# Crystals that contain indium compared by density, density of states near the Fermi level, Debye temperature and Young's modulus

Here are 15 crystals that contain indium with their density, density of states near the Fermi level, Debye temperature and Young's modulus. The values come from r2SCAN calculations run in the unnamed code.

| crystal | structure | density (g/cm³) | DOS within 0.2 eV of the Fermi level (states/eV per atom) | elastic Debye temperature (K) | Young's modulus (GPa) |
|---|---|---|---|---|---|
| InPd3 | Cu3Au type | 11.269 | 0.701 | 258.06 | 116.33 |
| Ti2InB | P6_3/mmc | 5.670 | 0.560 | 472.14 | 182.61 |
| InAuSb2 | P-4m2 | 7.187 | 0.483 | 113.11 | 23.15 |
| In2TeSe | P4/mmm | 6.508 | 0.395 | 208.11 | 60.83 |
| LiIn3 | Cu3Au type | 6.356 | 0.385 | 166.07 | 34.23 |
| In2Au | CdI2 type | 10.037 | 0.364 | 120.10 | 29.24 |
| LiIn2Rh | Heusler | 8.348 | 0.351 | 290.66 | 110.28 |
| NaIn2 | P6_3/mmc | 5.297 | 0.319 | 195.47 | 41.76 |
| YInCu2 | Heusler | 7.656 | 0.319 | 296.66 | 108.94 |
| Mg3InC | Pm-3m | 3.724 | 0.305 | 430.12 | 106.63 |
| Zr3InN4 | Pm-3m | 7.464 | 0.284 | 573.31 | 304.14 |
| InAg3 | Cu3Au type | 9.909 | 0.283 | 192.90 | 62.81 |
| Hf3InN4 | Pm-3m | 12.208 | 0.258 | 459.42 | 314.27 |
| Li2In | Cmcm | 3.832 | 0.255 | 293.38 | 51.93 |
| In2Ru | Fddd | 10.005 | 0.115 | 294.11 | 142.49 |

At the top end for Debye temperature is Zr3InN4 with 573.31 K. At the bottom is InAuSb2 with 113.11 K. As a rule, a higher Debye temperature goes along with a higher Young's modulus in this table, though it doesn't hold for every pair. One exception is Mg3InC compared with InPd3: the Debye temperature of Mg3InC is higher (430.12 K against 258.06 K), but its Young's modulus is lower, at 106.63 GPa against 116.33 GPa.